Each of the 10 crystals that contain niobium in the table has been treated with PET-OMat-S in UPET 0.3.1, and the Young's modulus and mean nearest-neighbour distance given there are the results of these calculations.

| crystal | structure | Young's modulus (GPa) | mean nearest-neighbour distance (Å) |
|---|---|---|---|
| Nb5W3 | Cmm2 | 136 | 2.7862 |
| NbAs | I4_1md | 220 | 2.6357 |
| ZrNbNi2Si4 | Pmmm | 83 | 2.6253 |
| Ta3NbAsP3 | Cm | 271 | 2.5461 |
| TaNbP2 | Pmm2 | 306 | 2.5443 |
| Nb4VN5 | P-6m2 | 505 | 2.2040 |
| Hf2Ta2NbCN4 | Cm | 306 | 2.1789 |
| Ta4Nb2CN2 | C2 | 280 | 2.1687 |
| Li4YNbN4 | P2/m | 228 | 2.0592 |
| Ti2TaNbB8 | Pmmm | 530 | 1.9855 |

A larger mean nearest-neighbour distance generally goes along with a lower Young's modulus in this table. A comparison of TaNbP2 with Li4YNbN4 runs the other way. With 2.5443 Å against 2.0592 Å, the mean nearest-neighbour distance of TaNbP2 is larger, while its Young's modulus, 306 GPa against 228 GPa, is higher.